All values in the table were calculated with PET-OMat-S using UPET. They cover the bulk modulus and Young's modulus of 13 crystals of space group Imma.

| crystal | bulk modulus (GPa) | Young's modulus (GPa) |
|---|---|---|
| PdReS4 | 38 | 54.03 |
| CaAlIn | 41 | 66.68 |
| Mg4TeSeS2 | 60 | 98.27 |
| YAl4 | 74 | 116.06 |
| GdFePt | 127 | 143.54 |
| MgGaInO4 | 140 | 159.25 |
| NbCoAg | 157 | 160.21 |
| TiTaMo | 197 | 180.67 |
| HfCoNi | 173 | 192.93 |
| NbCoRu | 232 | 216.74 |
| MnFeNi5Pt | 179 | 236.54 |
| FeCoB2 | 272 | 359.91 |
| NbVC2 | 284 | 435.25 |

NbVC2 marks the upper end of the Young's modulus range with 435.25 GPa, and PdReS4 the lower end with 54.03 GPa. A higher Young's modulus mostly goes with a higher bulk modulus.

Compare HfCoNi and TiTaMo: Young's modulus 192.93 GPa and 180.67 GPa, bulk modulus 173 GPa and 197 GPa. Despite the higher Young's modulus, HfCoNi has the lower bulk modulus. Of the entries, 3 contain niobium. Their mean Young's modulus is 270.73 GPa, compared with 160.79 GPa for the remainder.